The table below lists the lattice parameter a and effective electron mass of 8 crystals with the cubic perovskite structure, calculated with MS2 in VASP. The mean atomic mass in the table is not a result of the calculations but follows directly from the formula.

```
crystal,mean atomic mass (u),a (Å),electron mass (mₑ)
YAlO3,32.8,3.6775,0.5
BaTiO3,46.6,3.9936,0.6
BaSnO3,60.8,4.1383,0.2
BaZrO3,55.3,4.1990,0.5
CsGeCl3,62.4,5.2646,0.2
CsCdCl3,70.3,5.2664,0.3
CsSnCl3,71.6,5.5536,0.2
CsPbCl3,89.3,5.6661,0.3
```

Of all entries, CsPbCl3 has the largest lattice parameter a, at 5.6661 Å, while YAlO3 has the smallest lattice parameter a, at 3.6775 Å. Where a crystal has a higher mean atomic mass than another, its lattice parameter a is in most cases larger as well.

A counterexample is given by BaSnO3 and BaZrO3. Although BaSnO3 has the higher mean atomic mass (60.8 u against 55.3 u), a smaller lattice parameter a is obtained for it (4.1383 Å against 4.1990 Å). The series CsGeCl3 5.2646 Å, CsSnCl3 5.5536 Å, CsPbCl3 5.6661 Å differs only in one element, taken from successive rows of the same group. The lattice parameter a rises steadily along it.